Values of formation energy and elastic constant C13 are given for 18 crystals of three elements. All were obtained from PET-OMat-S calculations performed with UPET.

| crystal | formation energy (eV/atom) | C13 (GPa) |
|---|---|---|
| GeSnC6 (P-42m) | 1.1906 | 143.9 |
| GaTlAs2 (P4/mmm) | 0.2550 | 21.7 |
| MnFe2Co (R-3m) | 0.0663 | -11.6 |
| TiNi2Cu (R3m) | 0.0250 | 101.4 |
| Fe3Co2Ni (P-3m1) | -0.0051 | 90.0 |
| Ru6WMo (P-6m2) | -0.0644 | 168.9 |
| AlCoNi2 (R-3m) | -0.1269 | 94.1 |
| VBC (P-6m2) | -0.1701 | 188.2 |
| HoRu2Sn2 (I4/mmm) | -0.1930 | 96.9 |
| HgSn2Se3 (P-3m1) | -0.2053 | 27.4 |
| Sc2AlAg5 (R-3m) | -0.2600 | 56.7 |
| ZnAgPt2 (P4/mmm) | -0.2965 | 143.6 |
| TlBiTe2 (R-3m) | -0.3076 | 20.8 |
| CdPbTe2 (R3m) | -0.3324 | 20.4 |
| LaCu3Pt2 (P6/mmm) | -0.5410 | 86.5 |
| Zr5AuSn3 (P6_3/mcm) | -0.6099 | 58.7 |
| HfWN2 (P3m1) | -0.6203 | 197.9 |
| Zr3P2S3 (P-62m) | -1.1748 | 29.0 |

The elastic constant C13 does not vary in any consistent way with the formation energy among these crystals. Zr5AuSn3 and HfWN2 differ little in formation energy, -0.6099 eV/atom compared with -0.6203 eV/atom, but considerably in elastic constant C13, 58.7 GPa compared with 197.9 GPa. The formation energy ranges from -1.1748 eV/atom for Zr3P2S3 to 1.1906 eV/atom for GeSnC6.